### Computed values for films with (0001) faces: mean nearest-neighbour distance and surface energy

This table covers 10 films with (0001) faces. For each, the mean nearest-neighbour distance and surface energy were computed with PET-OMat-S+D3(BJ). UPET was used.

| crystal | crystal structure | film | mean nearest-neighbour distance (Å) | surface energy (J/m²) |
|---|---|---|---|---|
| Si3N4(0001) | P6_3/m | 4.4 Å | 1.6728 | 3.186 |
| Ge3N4(0001) | P6_3/m | 7.8 Å | 1.8055 | 2.260 |
| CaMg2Bi2(0001) | P-3m1 | 22.8 Å | 2.9572 | 0.703 |
| Rh2O3(0001) | R-3c | 7.0 Å | 1.9713 | 1.643 |
| Gd2O3(0001) | P-3m1 | 5.8 Å | 2.3201 | 1.043 |
| B6As(0001) | R-3m | 7.9 Å | 1.7449 | 3.327 |
| LaCl3(0001) | P6_3/m | 4.4 Å | 2.7965 | 0.259 |
| Lu2O3(0001) | P-3m1 | 11.5 Å | 2.2109 | 1.087 |
| Al2O3(0001) | R-3c | 6.5 Å | 1.7851 | 1.954 |
| Sc2O3(0001) | R-3c | 4.8 Å | 1.9577 | 1.752 |

Of all entries, the surface energy of B6As(0001) is highest (3.327 J/m²). That of LaCl3(0001) is lowest (0.259 J/m²). Crystals with a higher surface energy mostly have a smaller mean nearest-neighbour distance. This is a tendency, not a strict rule. Ge3N4(0001) is an exception. Its surface energy is higher than that of Al2O3(0001) (2.260 J/m² against 1.954 J/m²). Yet its mean nearest-neighbour distance, 1.8055 Å, is larger than that of Al2O3(0001), 1.7851 Å.